**Crystals of space group Ima2 compared by band gap, density and mean nearest-neighbour distance**

The table below lists the band gap, density and mean nearest-neighbour distance of 9 crystals of space group Ima2. I calculated all values with PBE in GPAW.

| crystal | band gap (eV) | density (g/cm³) | mean nearest-neighbour distance (Å) |
|---|---|---|---|
| SrZnPt | 0.0 | 8.5 | 2.7597 |
| Mo2TeS3 | 0.0 | 5.7 | 2.4225 |
| GaInTeSe | 0.0 | 5.6 | 2.7282 |
| In2TeS | 0.0 | 5.4 | 2.8284 |
| CdZnS2 | 1.3 | 4.4 | 2.4098 |
| CsNaGeAs2 | 0.8 | 3.5 | 2.7928 |
| RbNaGeAs2 | 0.7 | 3.3 | 2.7816 |
| KNaSiAs2 | 0.9 | 2.9 | 2.7454 |
| Mg2SeS | 2.7 | 2.7 | 2.5006 |

Crystals with a higher density mostly turn out to have a smaller band gap. The rule does not hold for CdZnS2 compared with RbNaGeAs2. Its density is higher (4.4 g/cm³ versus 3.3 g/cm³), but its band gap is larger (1.3 eV versus 0.7 eV).

If I separate the 3 crystals that contain sodium from the others, their mean density comes to 3.2 g/cm³, compared with 5.4 g/cm³. Of all the crystals in the table, SrZnPt has the highest density, 8.5 g/cm³. The lowest density, 2.7 g/cm³, belongs to Mg2SeS.